## Memo on shear modulus, bulk modulus, volume per atom and Poisson's ratio of crystals that contain silver

For 14 crystals that contain silver I calculated the shear modulus, bulk modulus, volume per atom and Poisson's ratio with PET-MAD-S 1.6 in UPET 0.3.1. The results are in the table that follows.

| crystal | structure | shear modulus (GPa) | bulk modulus (GPa) | volume per atom (Å³) | Poisson's ratio |
|---|---|---|---|---|---|
| NaAgBr2 | P4/mmm | 13.4 | 34.97 | 25.1 | 0.3302 |
| Ba2Ag2CS | P-6m2 | 12.3 | 35.99 | 24.1 | 0.3470 |
| AlInAg2Te4 | I-4 | 14.0 | 42.96 | 32.3 | 0.3531 |
| AgSn3 | Cu3Au type | 8.2 | 53.10 | 24.4 | 0.4263 |
| ScInAg2S4 | P222_1 | 9.1 | 54.30 | 24.4 | 0.4210 |
| ZnGaAgSe3 | Cm | 20.5 | 55.37 | 24.2 | 0.3350 |
| Ag3Bi2PSe6 | P-3m1 | 21.6 | 61.30 | 23.3 | 0.3423 |
| MgAg | CsCl type | 28.7 | 65.20 | 18.0 | 0.3080 |
| LiAgF2 | Cm | 16.2 | 65.27 | 11.6 | 0.3854 |
| NaAg3F4 | Pm-3m | 6.8 | 66.56 | 14.6 | 0.4508 |
| InAg7 | Fm-3m | 25.3 | 77.75 | 18.0 | 0.3531 |
| GaTlAg2O4 | P-3m1 | 25.5 | 121.65 | 13.9 | 0.4020 |
| TiCu4Ag | F-43m | 64.6 | 132.50 | 13.1 | 0.2903 |
| AlGaAg2O4 | P-3m1 | 53.6 | 156.48 | 11.5 | 0.3463 |

In general, a larger volume per atom goes with a lower bulk modulus in this set, with some exceptions. One exception is ScInAg2S4: its volume per atom is larger than that of Ba2Ag2CS (24.4 Å³ against 24.1 Å³), yet its bulk modulus is higher (54.30 GPa against 35.99 GPa). A close match in volume per atom does not mean a close match in bulk modulus. LiAgF2 (11.6 Å³) and AlGaAg2O4 (11.5 Å³) show this, with bulk moduli of 65.27 GPa and 156.48 GPa. Taking only the 3 crystals that contain indium, I get a mean volume per atom of 24.9 Å³, compared with 18.5 Å³ for all other entries. AlInAg2Te4 has the largest volume per atom in the table, at 32.3 Å³, and AlGaAg2O4 the smallest volume per atom, at 11.5 Å³. Some of these crystals exist only on paper, and calculations like these do not show which of them can be made.